We computed the outward shift of the neighbours, defect formation energy and maximum shift of a host atom of 14 point defects in crystals that contain nitrogen with SevenNet-l3i5 in SevenNet 0.13.0. The values are listed below.

```
crystal     crystal structure                                               defect  mean outward shift of neighbours (Å)  defect formation energy (eV)  max. shift of a host atom (Å)
Sc6InN7                  C2/m    In-on-Sc antisite (site 3 of 3), cell of 28 atoms                                 0.042                         4.682                            0.1
GaAlN2                   P3m1    Ga-on-Al antisite (site 1 of 3), cell of 48 atoms                                 0.050                         1.900                            0.1
Zr2HfN3                I4/mmm                  Hf-on-Zr antisite, cell of 30 atoms                                −0.056                        −0.175                            0.1
Sc4AlN5                  R-3m    Al-on-Sc antisite (site 1 of 2), cell of 40 atoms                                −0.072                         2.129                            0.1
SiGe4SnN8                C2/m    Si-on-Ge antisite (6-fold site), cell of 28 atoms                                −0.071                        −2.132                            0.1
Sc2AlN3                 P-3m1                  Al-on-Sc antisite, cell of 24 atoms                                −0.068                         2.009                            0.1
CrWMo2N4                P-3m1  N vacancy (next to 3 Cr and 3 Mo), cell of 31 atoms                                −0.044                         1.849                            0.1
Hf2TiNb3N6               P3m1                         Ti vacancy, cell of 47 atoms                                 0.080                         3.643                            0.1
Hf4TiN5                I4/mmm           Hf vacancy (site 2 of 2), cell of 49 atoms                                 0.101                         2.365                            0.1
ZrSi4GeN8                 I-4                  Ge-on-Si antisite, cell of 28 atoms                                 0.096                         2.429                            0.1
Ga3AlN4                  P3m1           Ga vacancy (site 3 of 3), cell of 31 atoms                                 0.185                         7.065                            0.2
NbMoN2                  P-6m2                  Mo-on-Nb antisite, cell of 36 atoms                                −0.061                         0.766                            0.2
ZnN6                       C2            N vacancy (site 8 of 8), cell of 41 atoms                                −0.485                        −0.943                            1.2
PdN2O6                      –                   N vacancy, sheet, cell of 35 atoms                                −0.483                         1.823                            1.6
```

The outward shift of the neighbours ranges from −0.485 Å for the N vacancy in ZnN6 to 0.185 Å for the Ga vacancy in Ga3AlN4. Looking down the table, one sees that the outward shift of the neighbours mostly follows the defect formation energy: crystals with a higher defect formation energy usually have a larger outward shift of the neighbours. The trend does not hold for the Al-on-Sc antisite in Sc4AlN5 and the Hf-on-Zr antisite in Zr2HfN3. Although the Al-on-Sc antisite in Sc4AlN5 has the higher defect formation energy of the two (2.129 eV against −0.175 eV), its outward shift of the neighbours is smaller than that of the Hf-on-Zr antisite in Zr2HfN3 (−0.072 Å against −0.056 Å). The defect formation energy hardly distinguishes the N vacancy in CrWMo2N4 (1.849 eV) from the N vacancy in PdN2O6 (1.823 eV), but the outward shift of the neighbours does: −0.044 Å against −0.483 Å.